In this experiment 21 crystals of four elements were calculated with HSEsol in the unnamed code, and their band gaps are set out below. The crystal structures had been relaxed beforehand with r2SCAN. The column of mean atomic mass derives from the formula alone, not from the calculations.

| crystal | structure | mean atomic mass (u) | band gap (eV) |
|---|---|---|---|
| ZrHfTi2O8 | C2/m | 41 | 3.7 |
| LiNiP2O7 | C2 | 22 | 1.5 |
| HfTi2WO8 | Cmmm | 49 | 0.0 |
| La2Y2Al2O9 | P3m1 | 44 | 3.1 |
| YScTa2O8 | P2 | 52 | 5.8 |
| NaInSnO4 | Pmc2_1 | 46 | 3.2 |
| TiAl2NiCu4 | Pmmm | 52 | 0.0 |
| Ni2AuPdSn2 | P4/nmm | 110 | 0.0 |
| Ba2ZrRuO6 | P4/mmm | 56 | 0.0 |
| Ni2GeO4F2 | Pnma | 32 | 2.1 |
| Cu2ZnSnS4 | I-4 | 55 | 1.2 |
| LiInSnO4 | Pmc2_1 | 43 | 3.6 |
| ZrTaAlC | P-6m2 | 78 | 0.0 |
| BaSrZr2O6 | Pmm2 | 50 | 4.7 |
| Al2GeO4F2 | Pnma | 25 | 6.4 |
| Li2BiSbO6 | P4/m | 44 | 1.3 |
| TiTaAlC | P-6m2 | 67 | 0.0 |
| Y7ScIn4N12 | I4/mmm | 54 | 1.0 |
| Al3InSb2P2 | R3m | 63 | 1.1 |
| TaAlMoC | P-6m2 | 79 | 0.0 |
| Al2In2As3P | P1 | 67 | 1.6 |

- A mean band gap of 3.0 eV is found for the 12 crystals that contain oxygen, and of 0.5 eV for the rest.
- Sorting the table by mean atomic mass shows the band gap decreasing for the most part.
- Al2In2As3P and HfTi2WO8 do not fit the pattern. With 67 u, Al2In2As3P has a higher mean atomic mass than HfTi2WO8 with 49 u, yet the band gap of Al2In2As3P (1.6 eV) is larger than that of HfTi2WO8 (0.0 eV).
- Another exception is found for YScTa2O8 and LiNiP2O7. The mean atomic mass of YScTa2O8 (52 u) is higher than that of LiNiP2O7 (22 u), whereas the band gap of YScTa2O8, at 5.8 eV, is larger than the 1.5 eV obtained for LiNiP2O7.